# Computed density, volume per atom and formation energy for crystals of four elements

The table lists the density, volume per atom and formation energy of 9 crystals of four elements, calculated with PBE in VASP. The mean atomic mass is not a calculated result but follows from the chemical formula.

| crystal | structure | mean atomic mass (u) | density (g/cm³) | volume per atom (Å³) | formation energy (eV/atom) |
|---|---|---|---|---|---|
| Cs2CdPbBr6 | P4/mmm | 106 | 4.512 | 39.19 | -1.36 |
| LaScCrGa6 | F-43m | 73 | 6.288 | 19.20 | -0.40 |
| Al6Cd4SO12 | I-43m | 36 | 3.880 | 15.55 | -2.34 |
| TiNiSi2Ge2 | F222 | 51 | 5.849 | 14.57 | -0.11 |
| TiNiSiGe | Pmn2_1 | 52 | 6.161 | 13.97 | -0.40 |
| BaSrMn2O6 | P6_3/mmc | 43 | 5.648 | 12.67 | -2.26 |
| Hf2TaNbC4 | Imma | 85 | 11.909 | 11.83 | -0.85 |
| HfTiW2O8 | Cmm2 | 60 | 8.570 | 11.66 | -2.49 |
| NbVCN | R3m | 42 | 7.004 | 10.07 | -0.78 |

Among these crystals, the volume per atom of Cs2CdPbBr6 is largest, at 39.19 Å³. That of NbVCN is smallest, at 10.07 Å³. Crystals with a higher density tend to have a smaller volume per atom.

The trend does not hold for LaScCrGa6 and BaSrMn2O6. Although the density of LaScCrGa6 is higher (6.288 g/cm³ versus 5.648 g/cm³), its volume per atom, 19.20 Å³, is larger than that of BaSrMn2O6, 12.67 Å³. LaScCrGa6 is the denser of the two despite its larger volume per atom, because its mean atomic mass is higher: 73 u against 43 u for BaSrMn2O6. Hf2TaNbC4 and NbVCN break the trend as well: the density of Hf2TaNbC4 is higher (11.909 g/cm³ against 7.004 g/cm³), while its volume per atom is larger (11.83 Å³ against 10.07 Å³). The higher density of Hf2TaNbC4 relative to NbVCN arises from its heavier atoms, with a mean atomic mass of 85 u compared with 42 u. This outweighs its larger volume per atom. Compared with measurement, PBE generally yields slightly expanded volumes and thus slightly underestimated densities.